### A table of density and band gap for crystals that contain bismuth

The table below collects the density and band gap for 6 crystals that contain bismuth, computed with PBEsol in Quantum ESPRESSO 7.5.

```
crystal,structure,density (g/cm³),band gap (eV)
Al2BiAs,R3m,5.168,0.0
Tl2HgBiF6,Fm-3m,7.536,0.0
LiHf2BiO6,Fm-3m,8.316,1.0
AlBiS3,R3c,5.269,1.3
GaBiO3,R3c,9.036,3.0
LiHf2BiO6,R3,8.706,3.0
```

Split the table into the 3 crystals that contain oxygen and the others, and the mean band gap is 2.3 eV for the first group and 0.4 eV for the second. There's a trend here: go to a larger band gap and the density tends to be higher too. Take AlBiS3 and Tl2HgBiF6, though. The band gap of AlBiS3 is larger, 1.3 eV to 0.0 eV, but its density, at 5.269 g/cm³, is lower than the 7.536 g/cm³ of Tl2HgBiF6.